## Density, volume per atom and formation energy for a set of crystals of two elements

Below you will find 8 crystals of two elements with their density, volume per atom and formation energy, all of them computed with AM05 in Quantum ESPRESSO.

```
crystal              density (g/cm³)  volume per atom (Å³)  formation energy (eV/atom)
Li3Si (Cu3Au type)               1.3                  15.1                     -0.0605
ZnAl3 (Cu3Au type)               3.9                  15.6                      0.0245
LaSc2 (cubic Laves)              4.3                  29.3                      0.2896
Al3Rh (R-3m)                     5.1                  15.0                     -0.3983
ZnGa3 (Cu3Au type)               6.9                  16.5                      0.0314
ZnAg3 (Cu3Au type)              10.1                  15.9                     -0.0406
TaC (rock salt)                 14.7                  10.9                     -0.6684
Ir2P (antifluorite)             16.4                  14.0                     -0.4487
```

LaSc2 has the highest formation energy in the table, 0.2896 eV/atom, and TaC the lowest, -0.6684 eV/atom. As a rule, a larger volume per atom goes with a higher formation energy in this table, with some exceptions. ZnAg3 and ZnAl3 go against this. The volume per atom of ZnAg3 is larger (15.9 Å³ against 15.6 Å³), but its formation energy is lower than that of ZnAl3 (-0.0406 eV/atom against 0.0245 eV/atom).